For 8 crystals of space group Pmn2_1 that contain chlorine, the table reports the lattice parameter b, lattice parameter a and band gap as calculated with rev-vdW-DF2 in VASP.

```
crystal,b (Å),a (Å),band gap (eV)
NbNCl,7.192,3.125,0.000
Tl2NCl,8.814,3.569,0.580
Ge2NCl,10.040,3.361,0.832
Ga2PCl,10.116,3.589,0.000
Al2NCl,10.202,2.960,0.996
In2NCl,10.402,3.336,0.812
Ga2NCl,10.403,3.102,1.676
GeSnPCl,10.514,3.930,0.922
```

The lattice parameter b ranges from 7.192 Å for NbNCl to 10.514 Å for GeSnPCl. A larger lattice parameter b generally goes along with a larger band gap in this table, although the trend is not strict. One exception involves Ga2PCl and Tl2NCl. The lattice parameter b of Ga2PCl (10.116 Å) exceeds that of Tl2NCl (8.814 Å), while its band gap (0.000 eV) is smaller than that of Tl2NCl (0.580 eV). The lattice parameter b neither rises nor falls all the way along Al2NCl 10.202 Å, Ga2NCl 10.403 Å, In2NCl 10.402 Å, Tl2NCl 8.814 Å, where a single element descends its group. The lattice parameter b hardly differs between Ga2NCl and GeSnPCl, at 10.403 Å and 10.514 Å, while the band gap differs clearly, at 1.676 eV and 0.922 eV.